The table below lists the density of states near the Fermi level and work function of 12 films with (11-20) faces, all calculated with LDA in VASP 6.6.1. Structural relaxation had been carried out earlier with PBEsol, and the relaxed structures were used as given.

```
crystal,crystal structure,film,DOS within 0.2 eV of the Fermi level (states/eV per atom),work function (eV)
CoPt(11-20),WC type,5.4 Å,1.58,5.33
FePdSi4(11-20),R-3m,5.6 Å,0.43,5.05
CoNi(11-20),WC type,3.7 Å,1.82,4.92
Al2PN(11-20),R-3m,9.4 Å,0.14,4.85
Mo5P2C3(11-20),–,"7 Å, P at the surface",0.56,4.77
Si3GeSn2C4(11-20),R3m,6.8 Å,0.18,4.75
Al3CoCu(11-20),P3m1,4.0 Å,0.78,4.69
SiGeC(11-20),P3m1,9.9 Å,0.26,4.65
Ta6Cr4C5(11-20),–,"8 Å, Cr at the surface",0.75,4.47
TaP(11-20),WC type,11.5 Å,0.45,4.44
GeSnPbC(11-20),P3m1,6.1 Å,0.53,4.25
ScTaC2(11-20),R-3m,9.5 Å,0.30,3.95
```

In this table, the density of states near the Fermi level and the work function showed no clear relation. Among the crystals in the table, 3 contain tantalum. Their mean work function came to 4.29 eV, while the remaining crystals averaged 4.81 eV.